Calculations with HSEsol in VASP have given us the minimum direct gap and electron affinity of 10 films with (11-20) faces that contain nitrogen, which are set out in the table below. Before these calculations, the crystal structures had been relaxed with PBE.

| crystal | crystal structure | film | minimum direct gap (eV) | electron affinity (eV) |
|---|---|---|---|---|
| Al2PN(11-20) | P3m1 | 7.0 Å | 2.33 | 3.51 |
| Sc2AlInN4(11-20) | P3m1 | 3.5 Å | 2.78 | 2.42 |
| BN(11-20) | wurtzite | 5.1 Å | 5.31 | 2.20 |
| AlGaPN(11-20) | R3m | 3.5 Å | 3.63 | 3.13 |
| HgSnPN(11-20) | P3m1 | 7.9 Å | 1.35 | 4.48 |
| ScInN2(11-20) | R-3m | 6.6 Å | 1.25 | 3.77 |
| ScAlGaN3(11-20) | P3m1 | 9.2 Å | 2.10 | 2.99 |
| InN(11-20) | wurtzite | 7.2 Å | 1.31 | 4.79 |
| B2PN(11-20) | R3m | 7.3 Å | 1.77 | 4.48 |
| Al2InP2N(11-20) | P3m1 | 7.5 Å | 1.86 | 3.92 |

- As the minimum direct gap becomes larger, the electron affinity generally becomes smaller, though a few crystals may depart from this pattern.
- The comparison between B2PN(11-20) and ScInN2(11-20) runs the other way. Although the minimum direct gap of B2PN(11-20) is larger, at 1.77 eV against 1.25 eV, its electron affinity is larger, at 4.48 eV against 3.77 eV.
- Of all the entries, BN(11-20) shows the largest minimum direct gap, namely 5.31 eV, and ScInN2(11-20) the smallest, namely 1.25 eV.